### Computed surface energy, electron affinity, ionisation energy and band gap of films that contain gallium

This table holds calculated surface energy, electron affinity, ionisation energy and band gap for 8 films that contain gallium. The calculations used r2SCAN and were run in VASP 6.6.1.

| crystal | crystal structure | film | surface energy (J/m²) | electron affinity (eV) | ionisation energy (eV) | band gap (eV) |
|---|---|---|---|---|---|---|
| GaSiO3(10-10) | P-31m | 8.1 Å | 1.352 | 3.98 | 7.743 | 3.758 |
| Sr2GaSbO6(100) | I4/m | 11.0 Å | 1.421 | 4.72 | 6.241 | 1.519 |
| MgGa2SiN4(100) | I-42m | 9.1 Å | 3.537 | 5.72 | 6.086 | 0.361 |
| AlGa4P5(100) | Imm2 | 5.8 Å | 1.008 | 4.99 | 5.723 | 0.738 |
| AlGa2P3(100) | C2 | 17.3 Å | 1.010 | 4.23 | 5.667 | 1.441 |
| Al2Ga3Sb5(100) | Imm2 | 6.5 Å | 0.635 | 4.68 | 4.940 | 0.259 |
| AlGaIn2Sb4(010) | Cm | 9.1 Å | 0.495 | 3.87 | 4.864 | 0.990 |
| Ga2InSb3(010) | Imm2 | 20.2 Å | 0.530 | 4.01 | 4.669 | 0.655 |

The highest surface energy in the table belongs to MgGa2SiN4(100) (3.537 J/m²), the lowest to AlGaIn2Sb4(010) (0.495 J/m²). The ionisation energy and the surface energy tend to move together in this set: crystals with a higher ionisation energy usually have a higher surface energy. The tendency does not hold for GaSiO3(10-10) and MgGa2SiN4(100). With 7.743 eV against 6.086 eV, GaSiO3(10-10) has the higher ionisation energy, but its surface energy, 1.352 J/m², is lower than that of MgGa2SiN4(100), 3.537 J/m². Averaged over the 4 crystals that contain antimony, the surface energy is 0.770 J/m². For the rest it is 1.727 J/m².